### Results for point defects in crystals that contain tungsten: density of states near the Fermi level and change in volume per atom

Using GPAW with LDA, I calculated the density of states near the Fermi level and change in volume per atom of 8 point defects in crystals that contain tungsten, as listed below.

| crystal | crystal structure | defect | DOS within 0.4 eV of the Fermi level (states/eV per atom) | change in volume (%) |
|---|---|---|---|---|
| Al10WMo | P312 | Pb-doped, cell of 36 atoms | 0.203 | 2.0 |
| HfWN2 | P-6m2 | 25% O | 0.383 | 1.3 |
| WSi2 | I4/mmm | As-doped, cell of 27 atoms | 0.164 | 0.9 |
| NbWS4 | P-6m2 | 25% Ta | 0.347 | 0.1 |
| W | bcc | 3.12% Mo | 0.482 | −0.1 |
| NbWSe4 | P-6m2 | 25% Cl | 0.679 | −3.5 |
| TiW | Cmmm | 25% Hf | 1.186 | 3.5 |
| NbWSe2S2 | P3m1 | 25% Bi | 0.309 | 2.9 |

The smallest change in volume per atom belonged to NbWSe4 with 25% Cl (−3.5 %) and the largest change in volume per atom to TiW with 25% Hf (3.5 %). Plotting the density of states near the Fermi level against the change in volume per atom for these crystals gave no clear pattern.